**Crystals that contain oxygen: birefringence and effective hole mass**

Let's start with the table. It has 12 crystals that contain oxygen, and the birefringence and effective hole mass for each come from calculations with PBEsol in the unnamed code.

| crystal | structure | birefringence, extraordinary less ordinary index | hole mass (mₑ) |
|---|---|---|---|
| Cu8SeO3 | F-43m | 0.000 | 0.40 |
| MgSn2TeO6 | Fm-3m | 0.000 | 0.53 |
| BaSr5O6 | P-62m | 0.049 | 0.78 |
| MgZnO2 | R-3m | −0.038 | 1.15 |
| YGaO3 | R-3c | −0.082 | 1.28 |
| LaGaO3 | R-3c | −0.061 | 1.28 |
| ThZr2O6 | P-31m | −0.146 | 1.38 |
| ZnCO3 | R-3c | −0.252 | 1.58 |
| YV2AlO8 | I-4 | −0.144 | 1.64 |
| ScNbO4 | I4_1/a | −0.132 | 1.70 |
| YV2GaO8 | I-4 | −0.191 | 1.74 |
| CaBiAsO6 | P312 | −0.360 | 3.72 |

There's a tendency here in the other direction. Where the birefringence is higher, the effective hole mass is usually smaller. Not every crystal fits, though. ScNbO4 has a birefringence of -0.132 against -0.146 for ThZr2O6, but its effective hole mass, at 1.70 mₑ, is larger than the 1.38 mₑ of ThZr2O6. Among these crystals, BaSr5O6 has the highest birefringence, 0.049, while CaBiAsO6 has the lowest, -0.360.